## Minimum direct gap and effective electron mass of crystals of four elements

Listed below are 12 crystals of four elements together with their minimum direct gap and effective electron mass. The values come from PBE calculations performed in SIESTA 5.4.2. All calculations start from structures relaxed with PBEsol. The mean atomic mass column follows from the formula of each crystal and is included for reference.

| crystal | minimum direct gap (eV) | mean atomic mass (u) | electron mass (mₑ) |
|---|---|---|---|
| K2TiMoO6 (Amm2) | 1.3 | 31.80 | 1.024 |
| Hf2SiGeO8 (Cmmm) | 1.5 | 48.81 | 0.397 |
| Sc2Zn2CdO6 (R3m) | 1.5 | 39.01 | 0.335 |
| Zr2HfSiO8 (P-4m2) | 1.7 | 43.08 | 0.395 |
| MgCdSeS (R3m) | 1.9 | 61.94 | 0.167 |
| LuGa2BiO6 (P-3m1) | 2.3 | 61.94 | 0.378 |
| Sc2AlInO6 (Cm) | 3.0 | 32.77 | 0.395 |
| LaYSc2O6 (I-42m) | 3.3 | 41.37 | 0.979 |
| ScZn2Al3O8 (R-3m) | 3.8 | 27.48 | 0.354 |
| SrCaHf2O6 (P4/mmm) | 3.8 | 58.07 | 0.478 |
| Sr2ZrHfO6 (Pmm2) | 3.8 | 54.09 | 0.575 |
| Y2HfSiO7 (Cm) | 4.9 | 45.13 | 0.485 |

In this set of crystals, the minimum direct gap shows no clear dependence on the effective electron mass. With effective electron masses of 0.397 mₑ and 0.395 mₑ, Hf2SiGeO8 and Sc2AlInO6 are nearly alike in this respect, but their minimum direct gaps, 1.5 eV and 3.0 eV, are clearly apart. Among the crystals listed, K2TiMoO6 has the largest effective electron mass, at 1.024 mₑ, while MgCdSeS has the smallest, at 0.167 mₑ.